What follows is a table of 8 point defects in crystals that contain nickel with their outward shift of the neighbours and maximum atomic spin moment, each value calculated with PBE in the unnamed plane-wave code.

```
crystal,crystal structure,defect,mean outward shift of neighbours (Å),max. spin moment of an atom (μB)
MnNi6O8,Fm-3m,"Mn-on-Ni antisite, cell of 30 atoms",0.029,3.73
Fe2Ni2PdPt3,Cmmm,"Fe-on-Ni antisite, cell of 32 atoms",0.006,3.21
Fe2CoNi5,Pmmm,"Fe-on-Co antisite, cell of 32 atoms",0.010,2.84
MnNiP,P-62m,"Mn-on-Ni antisite, cell of 27 atoms",-0.016,2.51
Co2Ni2SiGe,Pm,"Co-on-Ge antisite (next to 6 Co and 4 Ni), cell of 24 atoms",-0.017,1.94
Ni2PdPt,Pmmm,"Pd-on-Pt antisite, cell of 32 atoms",0.004,0.81
NiAu,R-3m,"Ni-on-Au antisite, cell of 32 atoms",-0.080,0.57
Ni3W2Si,P6_3/mmc,"Si-on-Ni antisite, cell of 36 atoms",0.005,0.22
```

The Mn-on-Ni antisite in MnNi6O8 comes out with the largest maximum atomic spin moment in the table (3.73 μB), and the Si-on-Ni antisite in Ni3W2Si with the smallest maximum atomic spin moment (0.22 μB). The outward shift of the neighbours and the maximum atomic spin moment broadly go together here, so that a larger outward shift of the neighbours usually comes with a larger maximum atomic spin moment. An example that does not follow the pattern is the Si-on-Ni antisite in Ni3W2Si, whose outward shift of the neighbours of 0.005 Å exceeds the -0.017 Å of the Co-on-Ge antisite in Co2Ni2SiGe, while the maximum atomic spin moment of the Si-on-Ni antisite in Ni3W2Si (0.22 μB) is smaller than that of the Co-on-Ge antisite in Co2Ni2SiGe (1.94 μB).